### Crystals of space group I4/mmm that contain phosphorus and their calculated elastic constant C13, lattice parameter a, density and maximum zone-centre phonon frequency without LO shift

We have now completed PBEsol calculations in VASP 6.6.1 for 12 crystals of space group I4/mmm that contain phosphorus, and the table below gives the resulting elastic constant C13, lattice parameter a, density and maximum zone-centre phonon frequency without LO shift for each of them.

| crystal | C13 (GPa) | a (Å) | density (g/cm³) | max. phonon at Γ, no LO shift (cm⁻¹) |
|---|---|---|---|---|
| BaFe2P2 | 64.86 | 3.7810 | 6.0 | 431.64 |
| LaFe2P2 | 98.31 | 3.7854 | 6.8 | 432.95 |
| CaNi2P2 | 85.38 | 3.8652 | 5.3 | 379.92 |
| KRh2P2 | 24.81 | 3.8792 | 5.2 | 390.62 |
| LaNi2P2 | 96.68 | 3.9609 | 7.1 | 330.57 |
| BaZn2P2 | 35.83 | 3.9768 | 5.3 | 301.03 |
| CaRh2P2 | 108.25 | 3.9808 | 6.7 | 423.17 |
| Ca2ZnP2 | 9.27 | 4.1131 | 2.7 | 420.35 |
| CaPd2P2 | 105.08 | 4.1169 | 6.4 | 448.92 |
| SrPd2P2 | 90.84 | 4.2044 | 7.0 | 371.22 |
| Sr2ZnP2 | 7.34 | 4.3598 | 3.5 | 414.19 |
| Li2P2C | 18.74 | 4.8724 | 1.2 | 1238.09 |

Of all the entries, CaRh2P2 shows the highest elastic constant C13, namely 108.25 GPa, and Sr2ZnP2 the lowest, namely 7.34 GPa. In most cases, the crystals whose density is higher are also those whose elastic constant C13 is higher. This tendency does not hold everywhere. LaNi2P2 has a higher density than CaRh2P2 (7.1 g/cm³ against 6.7 g/cm³), yet its elastic constant C13 of 96.68 GPa is lower than the 108.25 GPa of CaRh2P2. The mean elastic constant C13 of the 3 crystals that contain zinc is 17.48 GPa. The crystals that remain have a mean elastic constant C13 of 76.99 GPa. CaNi2P2 and KRh2P2 have almost the same density (5.3 g/cm³ and 5.2 g/cm³), yet their elastic constant C13 differs clearly, at 85.38 GPa and 24.81 GPa.